### Calculated minimum direct gap, ionisation energy and electron affinity for films with (100) faces

I ran HSE06@PBE calculations in GPAW on 19 films with (100) faces, and the table below collects their minimum direct gap, ionisation energy and electron affinity. I used structures that had already been relaxed with PBEsol.

```
crystal         crystal structure    film  minimum direct gap (eV)  ionisation energy (eV)  electron affinity (eV)
K2PtH4(100)                I4/mmm  11.3 Å                      3.8                    5.84                    2.10
SiO2(100)                P4_32_12  12.6 Å                      4.4                    8.18                    3.79
GaIn2P3(100)                I-4m2   8.1 Å                      2.0                    5.60                    3.75
BaZrS3(100)                  Pnma   3.5 Å                      1.9                    5.37                    3.47
ZnPbPF(100)                P4/nmm   5.9 Å                      1.7                    5.24                    3.87
Pb2SeS(100)                P4/nmm   8.6 Å                      1.7                    4.88                    3.32
TaNO(100)                    C2/m   6.2 Å                      3.9                    8.14                    4.31
K2MgCl4(100)               I4/mmm   7.4 Å                      5.9                    7.05                    1.51
MgZnCdO3(100)                Imm2  10.0 Å                      2.3                    6.72                    4.44
SnSiO4(100)                Pmn2_1   8.9 Å                      2.2                    7.77                    5.54
GeSnO4(100)                  Cmmm   6.5 Å                      2.7                    9.54                    6.85
Sr2CN2Cl2(100)               C2/m  14.3 Å                      4.5                    5.42                    0.98
CdPbSe2(100)               Pmn2_1   8.1 Å                      1.8                    5.60                    3.78
SrCa2F6(100)               I4/mmm   5.9 Å                      7.3                    8.18                    0.91
ZnCdO2(100)                Pmn2_1   6.8 Å                      2.4                    7.24                    4.83
BaCa2As2(100)              Cmc2_1   4.6 Å                      1.3                    3.45                    2.19
Ag2Se(100)                   Cmcm   4.6 Å                      2.9                    6.24                    3.49
In2PBr(100)                Pmn2_1   6.2 Å                      0.6                    4.93                    4.29
Ga2O3(100)                   C2/m   6.0 Å                      4.0                    8.40                    4.44
```

I see a tendency for a higher ionisation energy to go with a larger minimum direct gap. It is not without exceptions. Compare SnSiO4(100) with Sr2CN2Cl2(100): SnSiO4(100) has the higher ionisation energy (7.77 eV versus 5.42 eV), but a minimum direct gap (2.2 eV) that is smaller than that of Sr2CN2Cl2(100) (4.5 eV).